Computed mean nearest-neighbour distance, work function and density of states near the Fermi level of films with (100) faces

Below are 8 films with (100) faces. For each one, the table shows the mean nearest-neighbour distance, work function and density of states near the Fermi level that come out of our rev-vdW-DF2 calculations in CP2K.

| crystal | crystal structure | film | mean nearest-neighbour distance (Å) | work function (eV) | DOS within 0.2 eV of the Fermi level (states/eV per atom) |
|---|---|---|---|---|---|
| SnP(100) | – | 12 Å, Sn at the surface | 2.627 | 4.8 | 0.31 |
| WP2(100) | C2/m | 11.2 Å | 2.425 | 5.0 | 0.49 |
| InAg(100) | – | 7 Å, In at the surface | 2.957 | 4.3 | 0.49 |
| NbWSi2Ge2(100) | – | 12 Å, Ge at the surface | 2.629 | 4.7 | 0.53 |
| Hf2Ge2SbAs(100) | – | 8 Å, As at the surface | 2.752 | 4.4 | 0.55 |
| Hf2Nb3W3Si6Ge4(100) | – | 12 Å, Hf at the surface | 2.658 | 3.5 | 0.56 |
| Hf2Ge2SbP(100) | – | 8 Å, P at the surface | 2.684 | 4.6 | 0.61 |
| Hf2Ge2BiSb(100) | – | 8 Å, Bi at the surface | 2.804 | 4.2 | 0.65 |

The work function runs from 3.5 eV for Hf2Nb3W3Si6Ge4(100) up to 5.0 eV for WP2(100). The table shows a clear tendency. Crystals whose mean nearest-neighbour distance is larger mostly have a work function that is smaller. Compare InAg(100) with Hf2Nb3W3Si6Ge4(100). With 2.957 Å against 2.658 Å, InAg(100) has the larger mean nearest-neighbour distance, yet its work function of 4.3 eV comes out larger than the 3.5 eV we find for Hf2Nb3W3Si6Ge4(100). We get a mean work function of 4.8 eV for the 3 crystals that contain phosphorus and 4.2 eV for all the others.